## A table of volumes per atom for crystals that contain germanium

The following table gives calculated values for the volumes per atom of 10 crystals that contain germanium. The calculations were carried out in SevenNet with SevenNet-l3i5. The mean atomic mass is included for comparison. It is fixed by the formula and is not a computed result.

```
crystal	structure	mean atomic mass (u)	volume per atom (Å³)
Si2GeN4	P2_1/m	26.40	11.3
Ge3Sn	R3m	84.15	26.3
SrAlGe	P-6m2	62.41	25.8
MgGeO2	Cmc2_1	32.23	12.4
AuHg2PtGe2	R-3m	156.41	22.8
Ge3P4	I-43d	48.83	19.7
CoGe	C2/m	65.78	13.4
TiSiGe	F222	49.53	15.0
Pt2SiGe	Pmma	122.72	15.5
GeCO4	P4/nbm	24.77	8.3
```

Of the crystals in the table, Ge3Sn has the largest volume per atom, 26.3 Å³, and GeCO4 has the smallest, 8.3 Å³. Broadly speaking, the mean atomic mass increases with the volume per atom in this set, so that a larger volume per atom generally means a higher mean atomic mass. The tendency does not hold for every pair. Compare SrAlGe and Pt2SiGe: SrAlGe has the larger volume per atom (25.8 Å³ against 15.5 Å³), while its mean atomic mass is lower (62.41 u against 122.72 u).